**Point defects in crystals that contain phosphorus: change in volume per atom and distance to the site's neighbours**

The table below lists the change in volume per atom and distance to the site's neighbours of 7 point defects in crystals that contain phosphorus, calculated at the LDA level with VASP 6.6.1.

```
crystal    crystal structure                                                              defect  change in volume (%)  mean distance to neighbours (Å)
B2PN                     R3m                                          Si-doped, cell of 28 atoms                −0.040                           1.9147
GaIn2P3                 P3m1                                          Hg-doped, cell of 24 atoms                −0.437                           2.4826
Ga6AsP2N3               P31m                                                            5.56% Zn                −0.636                           2.1635
In5AsP4                  R3m                                                               5% Pb                 1.179                           2.6853
In2AsP                 P-4m2                                                              25% Pb                 6.135                           2.6782
Ca4P2O                  Fmmm  F-doped, +1.5% biaxial strain in the (110) plane, cell of 35 atoms                 0.050                           2.2568
Al2AsP                  P3m1                                          Cd-doped, cell of 36 atoms                 0.818                           2.5552
```

Crystals whose change in volume per atom is larger mostly show a larger distance to the site's neighbours as well. Compare Si-doped B2PN with Hg-doped GaIn2P3: change in volume per atom −0.040 % against −0.437 %, distance to the site's neighbours 1.9147 Å against 2.4826 Å. Here the larger change in volume per atom comes with a smaller distance to the site's neighbours, contrary to the tendency.

The largest distance to the site's neighbours belongs to In5AsP4 with 5% Pb (2.6853 Å) and the smallest to Si-doped B2PN (1.9147 Å). For the 3 entries that contain indium, the mean distance to the site's neighbours is 2.6154 Å. The remaining entries have a mean of 2.2226 Å.